Table of band gaps for crystals that contain zirconium

Listed here are band gaps for 9 crystals that contain zirconium. They were obtained from calculations with Quantum ESPRESSO at the TPSS level. The crystal structures had been relaxed with PBE+D3(BJ) before these calculations. Mean atomic masses in the table are derived from the formulae, not from the calculations.

| crystal | structure | mean atomic mass (u) | band gap (eV) |
|---|---|---|---|
| ZrCl4 | P2/c | 46.60 | 3.741 |
| Zr2Br3Cl5 | P1 | 59.94 | 3.220 |
| Zr2Br5Cl3 | P1 | 68.83 | 2.931 |
| Zr2Br7Cl | P1 | 77.72 | 2.901 |
| ZrBr4 | P2/c | 82.17 | 2.872 |
| ZrI4 | P2/c | 119.76 | 1.823 |
| ZrS2 | P6_3/mmc | 51.78 | 0.000 |
| ZrWMo2S8 | Pmm2 | 60.29 | 0.000 |
| ZrS2 | fluorite | 51.78 | 0.000 |

Going down the group with the other elements unchanged (ZrCl4 3.741 eV, ZrBr4 2.872 eV, ZrI4 1.823 eV), the band gap decreases at each step. No clear relation between the mean atomic mass and the band gap is apparent in this table. Zr2Br3Cl5 (mean atomic mass 59.94 u) and ZrWMo2S8 (mean atomic mass 60.29 u) are nearly matched in mean atomic mass. Their band gaps, 3.220 eV and 0.000 eV, are not. The mean band gap is 0.000 eV over the 3 crystals that contain sulfur and 2.915 eV over all other entries.